### Calculated work function and surface energy for films with (001) faces

For 8 films with (001) faces, I give the work function and surface energy below. These are calculated values, obtained with r2SCAN as implemented in GPAW.

| crystal | crystal structure | film | work function (eV) | surface energy (J/m²) |
|---|---|---|---|---|
| K(001) | bcc | 15.6 Å | 2.184 | 0.1 |
| Cd(001) | I4/mmm | 10.1 Å | 3.917 | 0.9 |
| SbO2(001) | C2/c | 6.5 Å | 6.580 | 1.8 |
| LiCoAs(001) | P4/nmm | 12.1 Å | 2.885 | 0.4 |
| Zr(001) | fcc | 11.2 Å | 3.843 | 1.5 |
| IrSi(001) | P2_13 | 9.5 Å | 4.707 | 1.4 |
| NiAs2(001) | Pnnm | 3.6 Å | 5.324 | 1.0 |
| IrMo(001) | Pmma | 9.6 Å | 5.052 | 2.6 |

I find the largest work function for SbO2(001) (6.580 eV) and the smallest for K(001) (2.184 eV). Crystals with a higher surface energy mostly have a larger work function as well, though not in every case. Compare Zr(001) with NiAs2(001): Zr(001) has the higher surface energy (1.5 J/m² versus 1.0 J/m²), but a work function (3.843 eV) that is smaller than that of NiAs2(001) (5.324 eV).